We calculate the mean nearest-neighbour distance and minimum direct gap of 10 crystals of two elements with PBEsol, running GPAW, and collect the results in this table. The mean atomic mass does not come from the calculations. It follows directly from the formula.

| crystal | structure | mean atomic mass (u) | mean nearest-neighbour distance (Å) | minimum direct gap (eV) |
|---|---|---|---|---|
| CuI | wurtzite | 95.22 | 2.5844 | 1.181 |
| ZnS | P3m1 | 48.72 | 2.3186 | 2.101 |
| Cs2S3 | Cmc2_1 | 72.40 | 2.6067 | 1.349 |
| TiO2 | Fd-3m | 26.62 | 1.8078 | 3.309 |
| TiO2 | P6_222 | 26.62 | 1.8096 | 3.501 |
| ZrSe2 | Pca2_1 | 83.06 | 2.6299 | 0.721 |
| SnSe2 | I-42d | 92.22 | 2.5496 | 0.970 |
| Si7Ge | P-43m | 33.65 | 2.3635 | 0.280 |
| SiO2 | Pccn | 20.03 | 1.6243 | 5.587 |
| Pb2O3 | Cmcm | 92.48 | 2.2381 | 1.086 |

A larger mean nearest-neighbour distance generally goes with a smaller minimum direct gap in this table. Cs2S3 and Si7Ge run against this tendency: Cs2S3 has the larger mean nearest-neighbour distance (2.6067 Å against 2.3635 Å), yet its minimum direct gap is larger (1.349 eV against 0.280 eV).